For 10 crystals with the half-Heusler structure, the effective hole mass and lattice parameter a were calculated with GPAW at the MS2 level. The results are given in the table.

```json
[
  {"crystal": "TaTlPt", "hole mass (mₑ)": 0.570, "a (Å)": 6.23},
  {"crystal": "LiMgAs", "hole mass (mₑ)": 0.335, "a (Å)": 6.16},
  {"crystal": "ZrRhAs", "hole mass (mₑ)": 0.363, "a (Å)": 6.05},
  {"crystal": "TaGaPt", "hole mass (mₑ)": 0.254, "a (Å)": 5.99},
  {"crystal": "TiPdGe", "hole mass (mₑ)": 0.816, "a (Å)": 5.90},
  {"crystal": "NbFeSb", "hole mass (mₑ)": 0.926, "a (Å)": 5.89},
  {"crystal": "TaFeSb", "hole mass (mₑ)": 0.918, "a (Å)": 5.88},
  {"crystal": "TiNiSn", "hole mass (mₑ)": 0.874, "a (Å)": 5.88},
  {"crystal": "TiRhAs", "hole mass (mₑ)": 0.580, "a (Å)": 5.85},
  {"crystal": "VFeSb", "hole mass (mₑ)": 1.055, "a (Å)": 5.73}
]
```

Crystals with a larger effective hole mass tend to have a smaller lattice parameter a. Not every pair fits. For TaTlPt the effective hole mass is 0.570 mₑ and the lattice parameter a is 6.23 Å. For TaGaPt they are 0.254 mₑ and 5.99 Å. The lattice parameter a of TaTlPt is larger, although its effective hole mass is larger. The series VFeSb 5.73 Å, NbFeSb 5.89 Å, TaFeSb 5.88 Å, where one element is successively replaced by the one below it in the same group, shows no steady trend in the lattice parameter a. When the crystals are divided according to whether they contain iron, mean lattice parameters a of 5.83 Å (for the 3 that do) and 6.01 Å (for the others) are found. Among the crystals listed, the lattice parameter a is largest for TaTlPt, at 6.23 Å, and smallest for VFeSb, at 5.73 Å.